### Calculated minimum direct gap, mean nearest-neighbour distance and surface energy of films with (001) faces

The table below gives the minimum direct gap, mean nearest-neighbour distance and surface energy of 8 films with (001) faces, which I calculated with r2SCAN in VASP 6.6.1.

| crystal | crystal structure | film | minimum direct gap (eV) | mean nearest-neighbour distance (Å) | surface energy (J/m²) |
|---|---|---|---|---|---|
| NaBF4(001) | Cmcm | 6.9 Å | 9.119 | 1.545 | 0.19 |
| MgSiO3(001) | C2/c | 9.8 Å | 3.925 | 1.679 | 1.26 |
| NaBiF6(001) | Fm-3m | 13.0 Å | 3.643 | 2.034 | 0.11 |
| MgZnO2(001) | I4_1/amd | 4.3 Å | 3.267 | 2.102 | 0.94 |
| Hf2N2O(001) | C2/c | 9.6 Å | 1.219 | 2.026 | 2.38 |
| SnSe(001) | rock salt | 9.0 Å | 0.473 | 2.898 | 0.26 |
| PbO2(001) | rutile | 8.5 Å | 0.177 | 2.102 | 1.37 |
| Ag4WO4(001) | I4/mmm | 7.3 Å | 0.153 | 2.109 | 0.57 |

Crystals with a larger mean nearest-neighbour distance mostly have a smaller minimum direct gap. NaBiF6(001) and Hf2N2O(001) go against this: NaBiF6(001) has the larger mean nearest-neighbour distance of the two (2.034 Å against 2.026 Å), yet its minimum direct gap is larger (3.643 eV against 1.219 eV).